**Calculated values of band gap, mean nearest-neighbour distance and density across crystals that contain gallium**

We compute the band gap, mean nearest-neighbour distance and density of 14 crystals that contain gallium with PBE, using VASP 6.6.1, and collect the results in the table below. The mean atomic mass does not come from the calculations but follows directly from the formula.

```
crystal      structure  band gap (eV)  mean nearest-neighbour distance (Å)  mean atomic mass (u)  density (g/cm³)
Al4Ga4As3P5         Cm           1.31                                2.404                  47.9              3.6
Ga7AsP6            R3m           1.15                                2.388                  53.5              4.2
GaSbO4          P3_121           2.15                                1.866                  42.6              4.3
AlGa2PN2            Cm           0.00                                2.021                  37.6              4.4
GaSbAs2          P-4m2           0.00                                2.599                  85.3              4.9
Ga2SbAs           P3m1           0.00                                2.549                  84.0              5.2
AlGaBiP           Ima2           0.00                                2.500                  84.2              5.3
GaIn4Sb4As         R3m           0.00                                2.761                 109.1              5.4
Ga2SbAsN2        I-4m2           0.00                                2.217                  60.7              5.7
GaSbSe3           Immm           0.00                                2.738                  85.7              5.8
GdGa2Ni           Cmmm           0.00                                2.577                  88.8              7.9
LuGa5Co         P4/mmm           0.00                                2.606                  83.2              8.1
GaCd4Ni5          P4/m           0.00                                2.581                  81.3              9.1
GaCoW2         Heusler           0.00                                2.649                 124.1             14.4
```

GaCoW2 has the highest density in the table (14.4 g/cm³), and Al4Ga4As3P5 has the lowest density (3.6 g/cm³). A higher density mostly goes with a smaller band gap in this set. GaSbO4 and Al4Ga4As3P5 illustrate a departure: the density is 4.3 g/cm³ for GaSbO4 and 3.6 g/cm³ for Al4Ga4As3P5, but the band gap of GaSbO4 (2.15 eV) is larger than that of Al4Ga4As3P5 (1.31 eV). PBE usually gives volumes slightly larger than measured, and so densities slightly too low.